# Crystals that contain arsenic and their calculated elastic constant C33, shear modulus and elastic constant C12

Listed below are the elastic constant C33, shear modulus and elastic constant C12 of 9 crystals that contain arsenic. The numbers come from calculations with MACE-MPA-0 as the method and MACE as the code.

| crystal | structure | C33 (GPa) | shear modulus (GPa) | C12 (GPa) |
|---|---|---|---|---|
| Li5HfAs2N | P4/mmm | 212.3 | 48.70 | 25 |
| Th2AsIO2 | P4mm | 197.3 | 49.40 | 52 |
| Ca4SbAs | I4mm | 91.3 | 26.34 | 14 |
| Li2BiAsO6 | R3 | 80.2 | 24.15 | 91 |
| Al3Ga2InAs6 | P31m | 133.9 | 30.06 | 55 |
| ThCo2As2 | P4/nmm | 233.8 | 61.20 | 91 |
| Zr5Bi3As | P6_3/mcm | 152.3 | 63.41 | 74 |
| ZnSnAsP | P3m1 | 79.3 | 21.73 | 50 |
| Ga2BSbAs2 | I-4m2 | 114.4 | 25.71 | 35 |

No crystal here exceeds Zr5Bi3As in shear modulus, which reaches 63.41 GPa, and none falls below ZnSnAsP, which comes to 21.73 GPa. The elastic constant C33 and the shear modulus move mostly in the same direction: a higher elastic constant C33 usually goes with a higher shear modulus. The elastic constant C33 of Li5HfAs2N is higher than that of Zr5Bi3As, 212.3 GPa compared with 152.3 GPa, and still its shear modulus is lower: 48.70 GPa for Li5HfAs2N, 63.41 GPa for Zr5Bi3As. Calculations of this kind do not show whether all of these crystals can be made, and some of them exist only on paper.